**Calculated maximum atomic spin moment and mean nearest-neighbour distance of films with (0001) faces**

This exercise uses calculated data for 12 films with (0001) faces. The table gives maximum atomic spin moment and mean nearest-neighbour distance, obtained with PBE in VASP 6.6.1.

```
crystal       crystal structure                     film  max. spin moment of an atom (μB)  mean nearest-neighbour distance (Å)
TiCoO3(0001)                R-3                    4.7 Å                               2.4                                 1.87
Fe3Re(0001)            P6_3/mmc                    4.0 Å                               0.9                                 2.39
Fe4Co(0001)                R-3m                   12.3 Å                               2.8                                 2.40
Co(0001)                    hcp                   18.1 Å                               1.7                                 2.45
Fe2Co5(0001)                  –  14 Å, Fe at the surface                               2.5                                 2.47
VSi2(0001)               P6_422                   10.6 Å                               1.1                                 2.48
Al3Co2(0001)                  –  12 Å, Co at the surface                               1.2                                 2.49
FeCoPd(0001)                  –  12 Å, Pd at the surface                               2.7                                 2.50
TbY2(0001)                    –    9 Å, Y at the surface                               5.9                                 3.52
Tb(0001)                      –   9 Å, Tb at the surface                               5.8                                 3.52
Gd(0001)                    hcp                    8.7 Å                               7.0                                 3.53
LaSm2(0001)                   –   9 Å, Sm at the surface                               5.7                                 3.76
```

The mean nearest-neighbour distance and the maximum atomic spin moment go roughly hand in hand here. A larger mean nearest-neighbour distance generally comes with a larger maximum atomic spin moment. An exception to the trend: Al3Co2(0001) has a larger mean nearest-neighbour distance than Fe4Co(0001) (2.49 Å against 2.40 Å), but a smaller maximum atomic spin moment (1.2 μB against 2.8 μB). Likewise, VSi2(0001) does not follow the tendency when set beside TiCoO3(0001). Its mean nearest-neighbour distance of 2.48 Å is larger than the 1.87 Å of TiCoO3(0001). Its maximum atomic spin moment of 1.1 μB is nevertheless smaller than the 2.4 μB of TiCoO3(0001). The mean nearest-neighbour distance ranges from 1.87 Å for TiCoO3(0001) to 3.76 Å for LaSm2(0001). So LaSm2(0001) has the largest value, and TiCoO3(0001) has the smallest.